# The formation energy and volume per atom of crystals that contain aluminium

Below are calculated values for 14 crystals that contain aluminium. The table gives the formation energy and volume per atom, computed with rSCAN in VASP.

```
crystal,formation energy (eV/atom),volume per atom (Å³)
AlN (wurtzite),-1.71,10.3
Al2O3 (R3m),-3.29,9.0
AlGaPN (Pmm2),-0.64,15.1
Y2ScAlO6 (R-3),-3.75,11.3
BaZrAl2O6 (P4/mmm),-3.24,10.4
AlBPN (Pmm2),-0.43,11.1
Al3Sb2As (Cmcm),-0.09,21.6
Ti3AlC (Pm-3m),-0.69,14.5
ScAlO3 (R3c),-3.60,9.7
KAlSnO4 (P31c),-2.34,17.3
Li2AlFeO4 (Pmn2_1),-2.45,10.4
KAlGeO4 (P31c),-2.49,15.4
AlBSbAs (P3m1),0.29,21.0
AlGaInSb3 (P3m1),-0.23,31.2
```

The highest formation energy belongs to AlBSbAs, at 0.29 eV/atom. The lowest belongs to Y2ScAlO6, at -3.75 eV/atom. The volume per atom and the formation energy tend to rise together. A larger volume per atom usually comes with a higher formation energy. Y2ScAlO6 and AlN break the tendency. With 11.3 Å³, Y2ScAlO6 has a larger volume per atom than AlN, which has 10.3 Å³. Yet the formation energy of Y2ScAlO6, -3.75 eV/atom, is lower than that of AlN, -1.71 eV/atom.